Table below has 14 films with (001) faces. Columns: surface energy and work function. All values calculated with r2SCAN in GPAW 26.7.0.

| crystal | crystal structure | film | surface energy (J/m²) | work function (eV) |
|---|---|---|---|---|
| Sr(001) | bcc | 7.0 Å | 0.38 | 2.591 |
| CaAg(001) | Cmcm | 9.1 Å | 0.73 | 3.122 |
| TaC(001) | rock salt | 4.4 Å | 1.83 | 3.124 |
| NbC(001) | rock salt | 11.1 Å | 1.55 | 3.648 |
| Ti(001) | fcc | 12.3 Å | 1.78 | 4.033 |
| MgAlPt2(001) | P2_1 | 14.9 Å | 1.23 | 4.047 |
| HfSi(001) | Pnma | 10.4 Å | 2.47 | 4.072 |
| Ag2Pt3(001) | C2/m | 13.5 Å | 1.35 | 4.365 |
| PtGe2(001) | Pnnm | 4.4 Å | 1.09 | 4.809 |
| PtSi(001) | Pnma | 11.8 Å | 1.58 | 4.830 |
| OsSi(001) | P2_13 | 7.2 Å | 2.75 | 4.887 |
| IrW(001) | Pmma | 19.2 Å | 2.64 | 5.098 |
| PtO2(001) | Pnnm | 4.7 Å | 2.67 | 5.569 |
| Pt(001) | fcc | 3.9 Å | 2.06 | 5.791 |

Most crystals here follow one pattern. The higher the surface energy, the larger the work function. A few break it. Not all pairs follow. For TaC(001), surface energy is 1.83 J/m² and work function is 3.124 eV. For PtGe2(001), surface energy is 1.09 J/m² and work function is 4.809 eV. So the higher surface energy comes with the smaller work function here.

A further exception is Ti(001) versus Ag2Pt3(001). Ti(001) has surface energy 1.78 J/m² and work function 4.033 eV. Ag2Pt3(001) has surface energy 1.35 J/m² and work function 4.365 eV. The higher surface energy goes with the smaller work function here too. For work function, Pt(001) is at the top with 5.791 eV and Sr(001) at the bottom with 2.591 eV.